## Calculated Debye temperature, shear modulus and longitudinal speed of sound for crystals that contain silicon

All values in the following table come from PET-OMat-S calculations in UPET 0.3.1 and give the Debye temperature, shear modulus and longitudinal speed of sound of 12 crystals that contain silicon. Not every crystal here is necessarily one that can be made. Calculations of this kind do not settle that question, and some entries exist only on paper.

```
crystal               elastic Debye temperature (K)  shear modulus (GPa)  longitudinal speed of sound (km/s)
CuAgHgSiTe4 (I-4)                             173.5                   16                                 3.2
La2AlSi (Amm2)                                277.6                   32                                 4.3
Pd3PtSi2Ge2 (Cmc2_1)                          310.0                   51                                 4.7
Ni4PtSi2Ge (Pmm2)                             317.0                   45                                 4.9
TiIrSi2 (P2_1/m)                              343.2                   53                                 5.3
Pd3PtSi4 (Cmc2_1)                             349.4                   58                                 5.2
Si5Pb (C2/m)                                  359.8                   40                                 5.4
Ni4RuSi10 (Immm)                              418.9                   44                                 6.6
Mn3Fe3Si2 (P-6m2)                             455.6                   67                                 6.0
TiTaSi2Ge2 (F222)                             478.0                   99                                 6.0
HfTiSi4 (F222)                                511.2                   91                                 6.4
FeRuSi4 (Pmma)                                569.3                   92                                 7.3
```

On the whole, the longitudinal speed of sound follows the Debye temperature: where the Debye temperature is higher, the longitudinal speed of sound tends to be higher too. TiTaSi2Ge2 and Ni4RuSi10 break the pattern: TiTaSi2Ge2 has the higher Debye temperature of the two (478.0 K versus 418.9 K), and still its longitudinal speed of sound (6.0 km/s) is lower than that of Ni4RuSi10 (6.6 km/s). The longitudinal speed of sound ranges from 3.2 km/s for CuAgHgSiTe4 up to 7.3 km/s for FeRuSi4.